**Crystals with the half-Heusler structure: lattice parameter a and density**

For 11 crystals with the half-Heusler structure, the table gives the lattice parameter a and density obtained from r2SCAN+SOC calculations in the unnamed code. Mean atomic masses in the table follow directly from the formulas and are not results of the calculations.

| crystal | mean atomic mass (u) | a (Å) | density (g/cm³) |
|---|---|---|---|
| MgAuSn | 113.3 | 6.423 | 8.524 |
| VRuSb | 91.3 | 6.007 | 8.388 |
| YPtSb | 135.2 | 6.579 | 9.463 |
| NbRuSb | 105.2 | 6.162 | 8.965 |
| MgAgSn | 83.6 | 6.476 | 6.135 |
| MgZnSn | 69.5 | 6.374 | 5.344 |
| TaRuSb | 134.6 | 6.153 | 11.512 |
| ZnAlC | 34.8 | 5.261 | 4.760 |
| AlInC | 51.3 | 5.820 | 5.181 |
| AlGaC | 36.2 | 5.483 | 4.380 |
| MgCuSn | 68.9 | 6.177 | 5.821 |

At 6.579 Å, the lattice parameter a of YPtSb is the largest in the set. That of ZnAlC, 5.261 Å, is the smallest. In general, a larger lattice parameter a goes with a higher mean atomic mass in this table. The tendency does not hold for MgAgSn and TaRuSb. Of the two, MgAgSn has the larger lattice parameter a (6.476 Å against 6.153 Å), while its mean atomic mass is lower: 83.6 u against 134.6 u. Another exception is MgCuSn compared with VRuSb. Although the lattice parameter a of MgCuSn is larger (6.177 Å versus 6.007 Å), its mean atomic mass (68.9 u) is lower than that of VRuSb (91.3 u). Consider TaRuSb and MgCuSn: the lattice parameters a are nearly equal, 6.153 Å and 6.177 Å, but the mean atomic masses are 134.6 u and 68.9 u.